This table gives 11 crystals of space group Pnma with their formation energies, calculated in Quantum ESPRESSO with rev-vdW-DF2. Mean atomic mass is taken from the formula alone.

```
crystal,mean atomic mass (u),formation energy (eV/atom)
WTeSe,130.1,-0.27
P2S3,31.6,-0.15
SnBr2,92.8,-1.02
SnTe,123.2,-0.28
Y2Se3,82.9,-1.96
BeGeF4,26.3,-2.75
SnI2,124.2,-0.78
As2Se3,77.4,-0.10
GeSe,75.8,-0.25
Sb2Se3,96.1,-0.25
BePbF4,48.7,-2.92
```

No clear relation between mean atomic mass and formation energy shows in this table. Formation energy is highest for As2Se3 (-0.10 eV/atom) and lowest for BePbF4 (-2.92 eV/atom).